Table of defect formation energy, maximum shift of a host atom, outward shift of the neighbours and density of states near the Fermi level for point defects in crystals that contain platinum

The following table gives calculated values for 15 point defects in crystals that contain platinum: the defect formation energy, maximum shift of a host atom, outward shift of the neighbours and density of states near the Fermi level, obtained with r2SCAN in VASP.

```
crystal,crystal structure,defect,defect formation energy (eV),max. shift of a host atom (Å),mean outward shift of neighbours (Å),DOS within 0.4 eV of the Fermi level (states/eV per atom)
Pt2Mo,Immm,"Pt-on-Mo antisite, cell of 27 atoms",-0.11,0.071,0.04,0.653
Ga3Pt5,Cmmm,"Pt vacancy (next to 6 Ga and 6 Pt), cell of 31 atoms",0.23,0.159,-0.06,0.306
Al4Ni3Pt,P4/mmm,"Pt-on-Al antisite (13-fold site), cell of 32 atoms",0.91,0.159,0.06,0.433
Pt7Sb,Fm-3m,"Pt vacancy (next to 12 Pt), cell of 31 atoms",0.94,0.052,-0.05,0.935
CdPt3,Cu3Au type,"Cd vacancy, cell of 31 atoms",0.99,0.072,-0.07,0.797
Pd2Pt2SiGe,Pmmm,"Pt vacancy, cell of 23 atoms",1.49,0.099,-0.03,0.327
PtIr7,Cmmm,"Pt vacancy, cell of 31 atoms",1.58,0.072,-0.05,0.978
NaPt3B,P6/mmm,"Na vacancy (14-fold site), cell of 29 atoms",1.69,0.439,-0.05,0.282
MnPtSb,half-Heusler,"Pt-on-Sb antisite, cell of 24 atoms",1.69,0.090,0.05,0.338
PtRu,P4/mmm,"Pt vacancy, cell of 31 atoms",2.03,0.088,-0.06,1.310
SrPt2,cubic Laves,"Pt vacancy, cell of 23 atoms",2.14,0.075,0.03,0.503
Al6CuPt,P4/mmm,"Al-on-Pt antisite, cell of 32 atoms",2.17,0.092,0.01,0.294
PtBiTe,P2_13,"Te-on-Pt antisite, cell of 24 atoms",2.29,0.274,0.24,0.391
Hf2PtIrSi2,Pmc2_1,"Si vacancy (site 2 of 2), cell of 23 atoms",2.85,0.221,-0.08,0.449
YInPt,P-62m,"Pt vacancy (next to 3 In and 6 Y), cell of 26 atoms",2.87,0.064,0.02,0.607
```

No clear connection between the outward shift of the neighbours and the density of states near the Fermi level can be read from this table. The outward shift of the neighbours ranges from −0.08 Å for the Si vacancy in Hf2PtIrSi2 to 0.24 Å for the Te-on-Pt antisite in PtBiTe.